Results for crystals of two elements: maximum zone-centre phonon frequency without LO shift and mean nearest-neighbour distance

For 20 crystals of two elements, the maximum zone-centre phonon frequency without LO shift and mean nearest-neighbour distance were calculated with PET-MAD-S 1.6 using UPET, and the results are gathered in the following table. Whereas the other quantities were calculated, the mean atomic mass is obtained directly from the formula of each crystal.

| crystal | structure | mean atomic mass (u) | max. phonon at Γ, no LO shift (cm⁻¹) | mean nearest-neighbour distance (Å) |
|---|---|---|---|---|
| ReW2 | Fmmm | 184.6 | 178 | 2.7034 |
| Ta5Nb | P2/m | 166.3 | 159 | 2.8548 |
| TaAs2 | I4/mmm | 110.3 | 216 | 2.7373 |
| TaGa3 | I4/mmm | 97.5 | 228 | 2.6689 |
| GaSb | wurtzite | 95.7 | 222 | 2.6573 |
| AlRh7 | Fm-3m | 93.4 | 276 | 2.6805 |
| InP | rock salt | 72.9 | 159 | 2.7459 |
| SiGe9 | I-4m2 | 68.2 | 383 | 2.4445 |
| Si5Ge7 | Pm | 54.1 | 485 | 2.3908 |
| NbN | NiAs type | 53.5 | 663 | 2.2146 |
| Zn2Si | cubic Laves | 52.9 | 311 | 2.6714 |
| MgSe | wurtzite | 51.6 | 296 | 2.5779 |
| SiGe | Pmm2 | 50.4 | 478 | 2.3912 |
| Mg3Cu5 | C222 | 48.8 | 357 | 2.6239 |
| Al3Ag | P-6m2 | 47.2 | 319 | 2.8165 |
| RbN3 | I4/mcm | 31.9 | 2453 | 1.7328 |
| SnC7 | R3 | 25.3 | 1146 | 1.6549 |
| ScB2 | P6/mmm | 22.2 | 705 | 2.0502 |
| BeS | zinc blende | 20.5 | 569 | 2.1084 |
| Li2S | antifluorite | 15.3 | 373 | 2.4635 |

Looking across the table, the maximum zone-centre phonon frequency without LO shift is mostly lower where the mean nearest-neighbour distance is larger, even if this does not hold for every pair of crystals. The comparison between Al3Ag and GaSb does not fit this picture. The mean nearest-neighbour distance of Al3Ag is 2.8165 Å, larger than the 2.6573 Å of GaSb, but the maximum zone-centre phonon frequency without LO shift of Al3Ag is higher, at 319 cm⁻¹ compared with 222 cm⁻¹. The largest mean nearest-neighbour distance in the table is found for Ta5Nb, namely 2.8548 Å, and the smallest for SnC7, namely 1.6549 Å.